## Volume per atom and density of states near the Fermi level of crystals of two elements, as calculated

For 10 crystals of two elements we calculated the volume per atom and density of states near the Fermi level with MS2 in VASP 6.6.1, and the table collects the results. Unlike the other columns, the mean atomic mass is fixed by the formula alone.

```
crystal  structure  volume per atom (Å³)  mean atomic mass (u)  DOS within 0.2 eV of the Fermi level (states/eV per atom)
AuPb4         Ccce                  27.8                205.15                                                      0.477
Ge4Sn        I-4m2                  25.2                 81.85                                                      0.025
TiIn        P4/mmm                  18.6                 81.34                                                      0.724
Ta3Ga        Pm-3n                  16.9                153.14                                                      1.376
AlAu2       I4/mmm                  16.0                140.31                                                      0.238
TiRu     CsCl type                  14.4                 74.47                                                      0.237
Ir2Ru         Amm2                  13.8                161.84                                                      0.985
CdO      rock salt                  13.1                 64.20                                                      0.230
Ni2Ru         Amm2                  11.5                 72.82                                                      1.339
NiSi          Pmmn                  11.3                 43.39                                                      0.257
```

Roughly speaking, the crystals that have the higher mean atomic mass are also the ones with the larger volume per atom, though there are exceptions. One pair that breaks the pattern is Ir2Ru and TiIn. The mean atomic mass of Ir2Ru is 161.84 u and that of TiIn is 81.34 u, yet the volume per atom of Ir2Ru, 13.8 Å³, is smaller than the 18.6 Å³ of TiIn. Group the crystals into those that contain ruthenium, 3 of them, and the others. The mean volume per atom is 13.2 Å³ for the first group and 18.4 Å³ for the second.